# Density and band gap of crystals of space group Pmc2_1 that contain antimony

Below are density and band gap of 6 crystals of space group Pmc2_1 that contain antimony. None of the values is measured. They were computed in Quantum ESPRESSO with PBEsol. PBEsol usually underestimates band gaps relative to measurement. Whether each crystal can be made is not shown here. Some are purely hypothetical.

```
crystal,density (g/cm³),band gap (eV)
AlSbN2,4.59,1.0
InAlSb2,5.06,0.5
GaInSbP,5.26,0.3
Ga2SbP,5.07,0.2
Y2MgGeSb,5.61,0.0
AlBSbN,4.21,0.0
```

No crystal here exceeds Y2MgGeSb in density, at 5.61 g/cm³. None falls below AlBSbN, at 4.21 g/cm³. There is no clear pattern between the density and the band gap in this data. The 3 crystals that contain aluminium have a mean density of 4.62 g/cm³. The others average 5.31 g/cm³.